# Band gap and electronic permittivity of crystals that contain aluminium

For 6 crystals that contain aluminium, band gap and electronic permittivity were calculated with r2SCAN, using the unnamed code. The table gives the results. The crystal structures were relaxed beforehand with PBE. Unlike the other columns, the mean atomic mass needs no calculation. The formula fixes it.

| crystal | structure | band gap (eV) | electronic relative permittivity | mean atomic mass (u) |
|---|---|---|---|---|
| Al2Ga3InN6 | P-4m2 | 1.7 | 5.53 | 38 |
| AlGa5N6 | P3m1 | 2.4 | 5.32 | 38 |
| GaAlN2 | P3m1 | 2.9 | 4.85 | 31 |
| AlBN2 | P3m1 | 4.3 | 4.55 | 16 |
| Al2BN3 | Cmc2_1 | 5.3 | 4.45 | 18 |
| Al5BN6 | P31m | 5.0 | 4.38 | 19 |

Al2BN3 has the largest band gap in the table, 5.3 eV. Al2Ga3InN6 has the smallest, 1.7 eV. The table shows a tendency: a higher electronic permittivity goes mostly with a smaller band gap. The tendency does not always hold. For Al2BN3, the electronic permittivity is higher than for Al5BN6 (4.45 against 4.38), and still its band gap is larger (5.3 eV against 5.0 eV). Of the crystals listed, 3 contain boron. For them the band gap averages 4.9 eV. The remaining crystals average 2.3 eV.